The table below lists net spin moment per atom and density of states near the Fermi level for 9 films with (110) faces. These are calculated values, obtained with PBEsol using FLEUR.

\begin{tabular}{lrrrr}
\hline
crystal & crystal structure & film & net moment per atom (μB) & DOS within 0.2 eV of the Fermi level (states/eV per atom) \\
\hline
Ni(110) & fcc & 12.2 Å & 0.7 & 1.72 \\
Ni3Pd(110) & – & 8 Å, Pd at the surface & 0.6 & 1.71 \\
Co(110) & fcc & 9.8 Å & 1.7 & 1.10 \\
V2MnCo(110) & P4/mmm & 4.0 Å & 0.0 & 0.96 \\
FePt(110) & P4/mmm & 9.5 Å & 1.7 & 0.88 \\
FeNi(110) & – & 9 Å, Fe at the surface & 1.7 & 0.84 \\
MgFeRh2(110) & – & 8 Å, Mg at the surface & 1.1 & 0.75 \\
MnAlCoSn(110) & – & 8 Å, Sn at the surface & 0.6 & 0.73 \\
CoSi(110) & CsCl type & 11.7 Å & 0.2 & 0.63 \\
\hline
\end{tabular}

For these crystals, knowing the net spin moment per atom does not help much in guessing the density of states near the Fermi level. The mean net spin moment per atom is 1.5 μB for the 3 crystals that contain iron and 0.6 μB for all the others.